# Calculated minimum optical phonon frequency, minimum direct gap and volume per atom for crystals of space group R-3m

The table lists the minimum optical phonon frequency, minimum direct gap and volume per atom of 7 crystals of space group R-3m, calculated with r2SCAN+rVV10 in VASP 6.6.1.

```
crystal  min. optical phonon at Γ (cm⁻¹)  minimum direct gap (eV)  volume per atom (Å³)
In2S3                                -83                    1.379                  22.4
BS                                   211                    3.419                  13.7
GaS                                   84                    2.057                  21.6
HfNCl                                110                    2.874                  16.8
InS                                   48                    1.175                  26.4
As2S3                                -36                    0.981                  20.3
Bi2S3                                 41                    0.968                  26.1
```

- The volume per atom ranges from 13.7 Å³ for BS to 26.4 Å³ for InS.
- As a tendency, the minimum direct gap decreases as the volume per atom increases, so crystals with a larger volume per atom mostly show a smaller minimum direct gap.
- Compared with As2S3, In2S3 has a larger volume per atom (22.4 Å³ against 20.3 Å³) but a larger minimum direct gap (1.379 eV against 0.981 eV), which runs against the trend.

The phonon frequencies are listed in the table, where imaginary frequencies are written as negative numbers. Any such value means the structure is not stable in this form.